### Films with (110) faces: surface energy, maximum atomic spin moment and mean nearest-neighbour distance

For 11 films with (110) faces, surface energy, maximum atomic spin moment and mean nearest-neighbour distance were computed. The method was PBE, and the program was VASP. The table shows the results.

| crystal | crystal structure | film | surface energy (J/m²) | max. spin moment of an atom (μB) | mean nearest-neighbour distance (Å) |
|---|---|---|---|---|---|
| FeCo2Ni2(110) | I4/mmm | 3.5 Å | 2.3 | 2.9 | 2.373 |
| MnFeNi2(110) | Pmmm | 4.2 Å | 1.8 | 3.8 | 2.386 |
| FeCo2Pd(110) | P4mm | 3.7 Å | 2.0 | 3.0 | 2.390 |
| MnNi(110) | P4/mmm | 12.3 Å | 1.7 | 3.8 | 2.487 |
| FeCu3(110) | P4/mmm | 5.4 Å | 1.7 | 2.9 | 2.507 |
| Fe3Pd2Pt(110) | P4/mmm | 3.8 Å | 1.8 | 3.1 | 2.550 |
| Mn2NiAu(110) | P4/mmm | 8.3 Å | 1.3 | 3.9 | 2.550 |
| CoNiPt2(110) | Pmmm | 8.7 Å | 1.7 | 2.0 | 2.589 |
| MnPtSb(110) | half-Heusler | 11.0 Å | 1.0 | 4.0 | 2.641 |
| NiAu2Pd(110) | P4/mmm | 6.2 Å | 1.3 | 0.7 | 2.664 |
| MnSb4(110) | C2/m | 3.9 Å | 0.5 | 3.7 | 2.673 |

The surface energy is highest for FeCo2Ni2(110) (2.3 J/m²) and lowest for MnSb4(110) (0.5 J/m²). Crystals with a higher surface energy mostly have a smaller mean nearest-neighbour distance. Fe3Pd2Pt(110) does not follow this. Its surface energy is higher than that of MnNi(110), 1.8 J/m² against 1.7 J/m². Yet its mean nearest-neighbour distance is larger: 2.550 Å against 2.487 Å. Of the crystals in the table, 5 contain iron. Mean surface energy of this group: 1.9 J/m². Mean surface energy of the others: 1.2 J/m².